**Crystals of space group P3m1 and their mean nearest-neighbour distance and elastic constant C11**

We ran PET-OMAD-S+D3(BJ) calculations in UPET 0.3.1 on 13 crystals of space group P3m1, and what you see in the table are the resulting mean nearest-neighbour distance and elastic constant C11. The mean atomic mass column is just worked out from the formula of each crystal.

| crystal | mean nearest-neighbour distance (Å) | mean atomic mass (u) | C11 (GPa) |
|---|---|---|---|
| Bi2TeSe | 2.980 | 156.1 | 72 |
| Mg3Te2Se | 2.652 | 67.8 | 55 |
| Cd6TeSe3S2 | 2.571 | 91.9 | 75 |
| W4Te3Se5 | 2.563 | 126.1 | 208 |
| Al4Te2SeS | 2.499 | 59.3 | 86 |
| Al4Se3S | 2.401 | 47.1 | 97 |
| Al3SbP2 | 2.391 | 44.1 | 118 |
| Al2AsP | 2.374 | 40.0 | 140 |
| Hf2Si3C5 | 1.942 | 50.1 | 333 |
| Ga3AlN4 | 1.914 | 36.5 | 345 |
| Si5PbC6 | 1.896 | 35.0 | 403 |
| Si5SnC6 | 1.890 | 27.6 | 418 |
| Si5GeC6 | 1.882 | 23.8 | 463 |

Now compare elastic constant C11 with mean nearest-neighbour distance: crystals with a higher elastic constant C11 mostly have a smaller mean nearest-neighbour distance. Not every crystal fits, though. W4Te3Se5 has an elastic constant C11 of 208 GPa against 97 GPa for Al4Se3S, but its mean nearest-neighbour distance, at 2.563 Å, is larger than the 2.401 Å of Al4Se3S. Now follow one series down a group of the periodic table: Si5GeC6 463 GPa, Si5SnC6 418 GPa, Si5PbC6 403 GPa. The elastic constant C11 goes down at each step.